## A look at point defects in crystals that contain nitrogen through their defect formation energy and density of states near the Fermi level

For 8 point defects in crystals that contain nitrogen, we calculated the defect formation energy and density of states near the Fermi level with PBE, using VASP. The results are collected in the table that follows.

```
crystal	crystal structure	defect	defect formation energy (eV)	DOS within 0.4 eV of the Fermi level (states/eV per atom)
VMoN2	P6_3/mmc	V-on-Mo antisite, cell of 32 atoms	-1.231	0.3
Hf7TiC4N4	Pmm2	C vacancy (next to 4 Hf and 2 Ti), cell of 31 atoms	1.864	0.3
Hf2Ti2CN3	Pmm2	Hf vacancy (site 1 of 2), cell of 31 atoms	4.498	0.3
TaNb2N3	P-6m2	Nb-on-Ta antisite, cell of 24 atoms	-0.048	0.1
Hf2Nb3WN6	P3m1	W-on-Hf antisite (site 1 of 2), cell of 48 atoms	2.849	0.3
WMo3N4	P-6m2	Mo-on-W antisite, cell of 32 atoms	-0.260	0.4
Ta4Co2N	Fd-3m	H interstitial, cell of 29 atoms	0.049	0.9
TiN	rock salt	C interstitial, cell of 33 atoms	5.564	0.4
```

The defect formation energy ranges from -1.231 eV for the V-on-Mo antisite in VMoN2 up to 5.564 eV for the C interstitial in TiN. There is no evident pattern connecting the defect formation energy with the density of states near the Fermi level among these crystals.